### Crystals of space group P4mm: elastic constant C12, maximum zone-centre phonon frequency without LO shift and elastic constant C13

Below are the elastic constant C12, maximum zone-centre phonon frequency without LO shift and elastic constant C13 for 13 crystals of space group P4mm, calculated with SevenNet-l3i5 as implemented in SevenNet 0.13.0. The mean atomic mass in the table is not a calculated result but follows directly from the formula.

```json
[
  {"crystal": "CaTaNO2", "C12 (GPa)": 80.6, "mean atomic mass (u)": 53.41, "max. phonon at Γ, no LO shift (cm⁻¹)": 760, "C13 (GPa)": 85.9},
  {"crystal": "SrTaNO2", "C12 (GPa)": 103.8, "mean atomic mass (u)": 62.91, "max. phonon at Γ, no LO shift (cm⁻¹)": 698, "C13 (GPa)": 95.3},
  {"crystal": "BaTaNO2", "C12 (GPa)": 106.7, "mean atomic mass (u)": 72.86, "max. phonon at Γ, no LO shift (cm⁻¹)": 664, "C13 (GPa)": 85.6},
  {"crystal": "Fe3NiPtRu", "C12 (GPa)": 248.4, "mean atomic mass (u)": 87.06, "max. phonon at Γ, no LO shift (cm⁻¹)": 375, "C13 (GPa)": 199.0},
  {"crystal": "Al3NiRhRu", "C12 (GPa)": 170.8, "mean atomic mass (u)": 57.27, "max. phonon at Γ, no LO shift (cm⁻¹)": 362, "C13 (GPa)": 159.6},
  {"crystal": "ScVSi2S2", "C12 (GPa)": 62.1, "mean atomic mass (u)": 36.03, "max. phonon at Γ, no LO shift (cm⁻¹)": 331, "C13 (GPa)": 71.2},
  {"crystal": "Zr2V2SiGe", "C12 (GPa)": 151.0, "mean atomic mass (u)": 64.17, "max. phonon at Γ, no LO shift (cm⁻¹)": 328, "C13 (GPa)": 83.1},
  {"crystal": "Fe3CoNiPt", "C12 (GPa)": 209.9, "mean atomic mass (u)": 80.04, "max. phonon at Γ, no LO shift (cm⁻¹)": 310, "C13 (GPa)": 160.3},
  {"crystal": "EuPd2AsP", "C12 (GPa)": 75.0, "mean atomic mass (u)": 94.14, "max. phonon at Γ, no LO shift (cm⁻¹)": 291, "C13 (GPa)": 81.6},
  {"crystal": "Co2PdPt", "C12 (GPa)": 66.8, "mean atomic mass (u)": 104.84, "max. phonon at Γ, no LO shift (cm⁻¹)": 268, "C13 (GPa)": 137.5},
  {"crystal": "CuAgIrRu", "C12 (GPa)": 122.0, "mean atomic mass (u)": 116.18, "max. phonon at Γ, no LO shift (cm⁻¹)": 241, "C13 (GPa)": 157.6},
  {"crystal": "Fe2Pd3Pt3", "C12 (GPa)": 182.7, "mean atomic mass (u)": 127.02, "max. phonon at Γ, no LO shift (cm⁻¹)": 214, "C13 (GPa)": 182.6},
  {"crystal": "TaNb2Ru2W", "C12 (GPa)": 201.8, "mean atomic mass (u)": 125.46, "max. phonon at Γ, no LO shift (cm⁻¹)": 168, "C13 (GPa)": 182.9}
]
```

As a rough rule in this table, the elastic constant C13 is higher for crystals whose elastic constant C12 is higher, although not every pair follows it. The trend breaks for Zr2V2SiGe relative to Co2PdPt, where a higher elastic constant C12 (151.0 GPa rather than 66.8 GPa) comes with an elastic constant C13 that is lower, namely 83.1 GPa rather than 137.5 GPa.